## Shortest interatomic distance and volume per atom of crystals of two elements

I calculated the shortest interatomic distance and volume per atom of 12 crystals of two elements with r2SCAN, running the unnamed code, and set out the values in the table below. The column of mean atomic masses stands apart from the others: its values follow from the composition alone.

| crystal | structure | mean atomic mass (u) | shortest distance (Å) | volume per atom (Å³) |
|---|---|---|---|---|
| CsCl | CsCl type | 84 | 3.59 | 35.48 |
| CaPb | P4/mmm | 124 | 3.42 | 29.41 |
| Ca3P2 | P-3m1 | 36 | 2.80 | 26.52 |
| HgS | zinc blende | 116 | 2.57 | 26.05 |
| CdS | zinc blende | 72 | 2.54 | 25.39 |
| YP | rock salt | 60 | 2.84 | 22.94 |
| TiP | zinc blende | 39 | 2.40 | 21.26 |
| SiO2 | P3_221 | 20 | 1.61 | 12.62 |
| MnSi | P2_13 | 42 | 2.32 | 11.83 |
| AlN | wurtzite | 20 | 1.89 | 10.40 |
| RuO2 | rutile | 44 | 1.93 | 10.39 |
| LiH | rock salt | 4 | 2.00 | 8.02 |

No crystal in the table exceeds CsCl in volume per atom (35.48 Å³), and none falls below LiH (8.02 Å³). On the whole, crystals with a larger volume per atom also have a larger shortest interatomic distance, although the rule is not without exceptions. I note an exception in SiO2 and LiH. Although SiO2 has a larger volume per atom (12.62 Å³) than LiH (8.02 Å³), its shortest interatomic distance of 1.61 Å is smaller than the 2.00 Å found for LiH. Likewise, HgS has a larger volume per atom than YP, at 26.05 Å³ against 22.94 Å³, while its shortest interatomic distance of 2.57 Å is nonetheless smaller than the value of 2.84 Å for YP.